Calculated mean nearest-neighbour distance and density for crystals of space group P3m1 that contain arsenic

For 15 crystals of space group P3m1 that contain arsenic I computed the mean nearest-neighbour distance and density with LDA in GPAW 26.7.0, and the results are collected in the table below. The mean atomic mass given in the table is derived from the formula alone. As with any calculation of this kind, it remains open whether all of these crystals can be made, and some of them exist only on paper.

| crystal | mean nearest-neighbour distance (Å) | mean atomic mass (u) | density (g/cm³) |
|---|---|---|---|
| B3BiAs2 | 2.0823 | 65.21 | 7.07 |
| GaB2As3 | 2.1101 | 52.68 | 5.44 |
| AlB2As3 | 2.1116 | 45.56 | 4.70 |
| In6SbAs3N2 | 2.3858 | 88.62 | 6.24 |
| InBAsN | 2.1040 | 53.64 | 5.68 |
| GaInAsP | 2.4554 | 72.61 | 5.13 |
| In2SbAs | 2.6530 | 106.58 | 5.88 |
| Ga2SbAs | 2.4897 | 84.03 | 5.59 |
| AlSbAsN | 2.1423 | 59.42 | 4.97 |
| AlInSbAs | 2.5347 | 84.62 | 5.08 |
| Al2SbAs | 2.4980 | 62.66 | 4.12 |
| Zn2AsBr | 2.3998 | 71.40 | 5.05 |
| Ga2InAs3 | 2.4616 | 79.84 | 5.54 |
| Al2InAs2P | 2.4187 | 58.27 | 4.19 |
| Ga3SbAs2 | 2.4654 | 80.13 | 5.52 |

Looking at the mean nearest-neighbour distance, the extremes are In2SbAs at 2.6530 Å and B3BiAs2 at 2.0823 Å. There is a general tendency for the mean atomic mass to be higher where the mean nearest-neighbour distance is larger, with some exceptions. One pair that goes against the trend is Al2SbAs and In6SbAs3N2. The mean nearest-neighbour distance is 2.4980 Å for Al2SbAs and 2.3858 Å for In6SbAs3N2, while the mean atomic mass is 62.66 u and 88.62 u, so the mean atomic mass of Al2SbAs is lower despite its larger mean nearest-neighbour distance. The series Al2SbAs 2.4980 Å, Ga2SbAs 2.4897 Å, In2SbAs 2.6530 Å changes only one element, moving down a group, but the mean nearest-neighbour distance does not follow a single direction.